Calculations with PBEsol, run in VASP, supplied the ionisation energy, band gap, mean nearest-neighbour distance and surface energy of the 17 films with (100) faces collected in the table below.

```
crystal,crystal structure,film,ionisation energy (eV),band gap (eV),mean nearest-neighbour distance (Å),surface energy (J/m²)
SiGeO4(100),Cmmm,12.1 Å,8.1,2.78,1.77,1.26
SiO2(100),P4_32_12,7.6 Å,8.0,5.63,1.62,0.49
CdSeO4(100),Pmn2_1,13.1 Å,7.9,2.03,1.76,0.36
SnO2(100),Pbcn,4.7 Å,7.9,1.39,1.98,1.63
HfTiO4(100),P-42_1m,7.1 Å,7.6,2.58,1.90,1.13
ZnCl2(100),Pna2_1,6.4 Å,7.4,4.40,2.24,0.12
NaInTeSe(100),C2/m,12.0 Å,5.7,1.60,2.80,0.17
MgZn2O3(100),C2,9.7 Å,5.6,1.69,1.93,1.22
CdHg4S5(100),Imm2,6.2 Å,5.6,1.01,2.49,0.31
Ag3PS4(100),Pmn2_1,15.1 Å,5.6,1.57,2.21,0.31
AlGa4P5(100),I-4m2,5.8 Å,5.4,0.31,2.34,0.96
Ga3As2P(100),Pmn2_1,5.9 Å,5.1,0.20,2.39,0.79
Si2GeC(100),Pmn2_1,10.2 Å,4.9,0.28,1.99,1.08
Sc2GeTe4(100),I-4m2,8.7 Å,4.7,0.48,2.79,0.36
GaIn4As5(100),I-4,14.2 Å,4.7,0.70,2.59,0.78
La2Si3N4O3(100),P-42_1m,7.8 Å,3.9,1.71,1.75,2.23
BaZnAsF(100),P4/nmm,8.4 Å,3.6,0.97,2.50,0.62
```

In most cases, the crystals with the higher ionisation energy are also the ones with the larger band gap. The trend does not always hold. CdHg4S5(100) has a higher ionisation energy than La2Si3N4O3(100) (5.6 eV against 3.9 eV), yet its band gap is smaller: 1.01 eV compared with 1.71 eV.